## Calculated band gaps for crystals of space group Immm

For 6 crystals of space group Immm, the band gaps given below were obtained from LDA calculations performed in CP2K. The calculations used structures previously relaxed with PBEsol. The mean atomic mass requires no calculation, since it is fixed by the chemical formula.

| crystal | band gap (eV) | mean atomic mass (u) |
|---|---|---|
| Rb6TeSe2 | 1.704 | 88.7 |
| Sc2InN3 | 1.019 | 41.1 |
| Sc2GaN3 | 0.754 | 33.6 |
| Y2Sc2InN5 | 0.439 | 45.3 |
| Sc3Al2N5 | 0.390 | 25.9 |
| Sc2AlN3 | 0.349 | 26.5 |

The smallest band gap in the table is that of Sc2AlN3 (0.349 eV), and the largest band gap is that of Rb6TeSe2 (1.704 eV). Across the table, mean atomic mass and band gap tend to increase together: crystals with a higher mean atomic mass mostly have a larger band gap. Y2Sc2InN5 and Sc2InN3 run counter to this trend. The mean atomic mass is 45.3 u for Y2Sc2InN5 and 41.1 u for Sc2InN3, whereas the band gap is 0.439 eV and 1.019 eV, so that the band gap of Y2Sc2InN5 is smaller despite its higher mean atomic mass. For Sc2AlN3 0.349 eV, Sc2GaN3 0.754 eV, Sc2InN3 1.019 eV, which differ only in one element taken down a group, the band gap grows steadily.

Band gaps from LDA are as a rule smaller than the measured values.